**Table of Fermi velocities for crystals with the rock-salt structure**

In this round I calculated Fermi velocities for 13 crystals with the rock-salt structure using Elk 10.4.9 with AM05, and I list the values here. All structures were relaxed beforehand with PBEsol, and I kept them fixed for the calculations reported here. Unlike the other columns, the mean atomic mass needs no calculation beyond the formula.

```
crystal,mean atomic mass (u),mean Fermi velocity (×10⁵ m/s)
SnAs,97,15.08
SnP,75,14.21
SnSb,120,13.76
ZrN,53,10.42
CuTe,96,9.58
ZrS,62,8.23
NbC,52,8.21
ScS,39,7.53
ZnTe,96,6.65
MoN,55,6.22
TiC,30,5.61
ZrC,52,5.57
CuO,40,4.71
```

As far as I can see, the mean atomic mass tends to follow the Fermi velocity: where the Fermi velocity is higher, the mean atomic mass is usually higher too. The trend fails for ZrN and ZnTe. ZrN leads in Fermi velocity, 10.42 ×10⁵ m/s to 6.65 ×10⁵ m/s, and yet its mean atomic mass of 53 u is lower than the 96 u of ZnTe. For the series SnP 14.21 ×10⁵ m/s, SnAs 15.08 ×10⁵ m/s, SnSb 13.76 ×10⁵ m/s, in which a single element moves down its group, the Fermi velocity does not follow a single direction.